# Point defects in crystals that contain cadmium: distance to the site's neighbours and substitution energy

Listed below are distance to the site's neighbours and substitution energy of 9 point defects in crystals that contain cadmium. Every value was calculated with SevenNet-0 using SevenNet.

| crystal | crystal structure | defect | mean distance to neighbours (Å) | substitution energy (eV) |
|---|---|---|---|---|
| AlInCdO4 | Imma | Ga-doped, cell of 28 atoms | 1.975 | -0.6 |
| MgZn6CdO8 | Cm | N-doped, cell of 32 atoms | 2.005 | 4.3 |
| ZnCdO2 | P3m1 | In-doped, cell of 36 atoms | 2.133 | -1.0 |
| MgCd4O5 | C2/m | In-doped, cell of 30 atoms | 2.237 | -0.6 |
| BeCdTeSe | P3m1 | Sb-doped, cell of 36 atoms | 2.585 | 1.0 |
| Cd2TeSe | P3m1 | S-doped, cell of 36 atoms | 2.623 | 0.1 |
| MgCdS2 | R-3m | Ga-doped, cell of 28 atoms | 2.628 | 0.5 |
| Al2CdTe4 | I-4 | Li-doped, cell of 35 atoms | 2.801 | -0.7 |
| CdS | P6_3mc | Cl-doped, cell of 48 atoms | 2.809 | -0.6 |

Looking at the distance to the site's neighbours alone, the range runs from 1.975 Å for Ga-doped AlInCdO4 to 2.809 Å for Cl-doped CdS. Here, knowing the substitution energy of a crystal says little about its distance to the site's neighbours. For the 4 crystals that contain oxygen, the mean distance to the site's neighbours comes to 2.087 Å. The other crystals give a mean of 2.689 Å. Defect energies are given for neutral defects, with atoms exchanged with the pure elements.